Comparison of maximum atomic spin moment and gap between filled and empty levels across point defects in crystals that contain oxygen

Calculations with LAK in VASP gave the maximum atomic spin moment and gap between filled and empty levels of the 6 point defects in crystals that contain oxygen shown below. Prior to the calculations, each structure was relaxed using HSE06.

| crystal | crystal structure | defect | max. spin moment of an atom (μB) | gap between filled and empty levels (eV) |
|---|---|---|---|---|
| Al2O3 | R-3c | Cu-doped, cell of 40 atoms | 1.0 | 1.8 |
| Li3PO4 | Pmn2_1 | N-doped, cell of 32 atoms | 0.6 | 1.8 |
| GeO2 | P3_121 | 16.7% Ni | 2.1 | 0.4 |
| Mg2V2O7 | C2/m | O vacancy (4-fold site), cell of 32 atoms | 0.9 | 0.7 |
| MgSiO3 | C2/c | B-doped, cell of 40 atoms | 0.7 | 1.3 |
| Ta3NbO10 | P1 | Ta vacancy (site 1 of 3), cell of 27 atoms | 0.4 | 2.0 |

The gap between filled and empty levels and the maximum atomic spin moment broadly move in opposite directions across the table. An exception is Cu-doped Al2O3. With a larger gap between filled and empty levels than B-doped MgSiO3 (1.8 eV and 1.3 eV), it has the larger maximum atomic spin moment (1.0 μB and 0.7 μB). No crystal in the table exceeds the gap between filled and empty levels of the Ta vacancy in Ta3NbO10, which is 2.0 eV. None falls below that of GeO2 with 16.7% Ni, which is 0.4 eV.